Results for crystals that contain tungsten: formation energy and density

The table below lists the formation energy and density of 13 crystals that contain tungsten, calculated with r2SCAN in VASP.

| crystal | structure | formation energy (eV/atom) | density (g/cm³) |
|---|---|---|---|
| WSe3 | P-42_1m | -0.08 | 4.456 |
| AlWS4 | Cmmm | -0.67 | 4.936 |
| Zr4WSi5 | R-3m | -0.50 | 6.087 |
| Zr4HfPd2WSi8 | Cm | -0.56 | 7.410 |
| WP2 | Cmc2_1 | -0.40 | 9.204 |
| Ti2W3Si4 | C2/m | -0.19 | 9.673 |
| TaWSi3Ge | Cm | -0.25 | 10.061 |
| W3Sb7 | Im-3m | 0.20 | 10.443 |
| WMoN2 | P-6 | -0.21 | 11.710 |
| Hf2TiWC4 | C2/m | -0.86 | 11.750 |
| Nb3W3C2N4 | Cm | -0.66 | 12.042 |
| HfWCN | P3m1 | -0.72 | 14.426 |
| Ag3Ir3W4Mo2 | Pm | 0.25 | 16.371 |

Ag3Ir3W4Mo2 tops the table for formation energy with 0.25 eV/atom, while Hf2TiWC4 comes last with -0.86 eV/atom. In this table, the formation energy and the density show no clear relationship. A near-identical formation energy, -0.67 eV/atom for AlWS4 and -0.66 eV/atom for Nb3W3C2N4, does not bring a similar density. The values are 4.936 g/cm³ and 12.042 g/cm³. The 3 crystals that contain carbon have a mean formation energy of -0.75 eV/atom, compared with -0.24 eV/atom for the rest.